Band gap and effective electron mass of crystals that contain nitrogen

For this exercise I calculated the band gap and effective electron mass of 17 crystals that contain nitrogen with PBEsol, running ABINIT, and collected the results in the table below. Only the mean atomic mass is not a calculated result here. The formula determines it.

```
crystal      structure  band gap (eV)  electron mass (mₑ)  mean atomic mass (u)
GaInH6N2F6          Cm          4.810               0.560                    21
InB3N4           P-43m          3.372               0.896                    25
GaAl3N4          P-43m          3.317               0.445                    26
GaAl3N4          P-4m2          3.107               0.372                    26
Al5GaN6         P4/mmm          2.726               0.504                    24
ScGaB2N4         P-42m          2.223               1.129                    24
Na2LiN3O6         Imm2          2.139               4.063                    16
Y2GaN3              Cm          1.678               0.273                    48
LuCuBrN           P3m1          1.590               0.330                    83
YScAl2In2N6       P3m1          1.400               0.514                    42
ScAlGa2N4         P2/m          1.329               0.292                    33
SrMg2N2           P4mm          1.154               0.222                    33
AlGa3In2N6          Cm          1.054               0.131                    46
ScAlIn2N4         P2/m          0.942               0.161                    45
Y4Sc2GaInN8         Cm          0.721               0.307                    46
GaInB2N4            Pm          0.717               0.261                    33
Al2GaP2N            Cm          0.379               0.359                    33
```

The effective electron mass ranges from 0.131 mₑ for AlGa3In2N6 up to 4.063 mₑ for Na2LiN3O6. In most cases, the crystals whose effective electron mass is larger are those whose mean atomic mass is lower. Among the exceptions I count LuCuBrN and SrMg2N2. Here the crystal with the larger effective electron mass, LuCuBrN (0.330 mₑ against 0.222 mₑ), has the higher mean atomic mass (83 u against 33 u).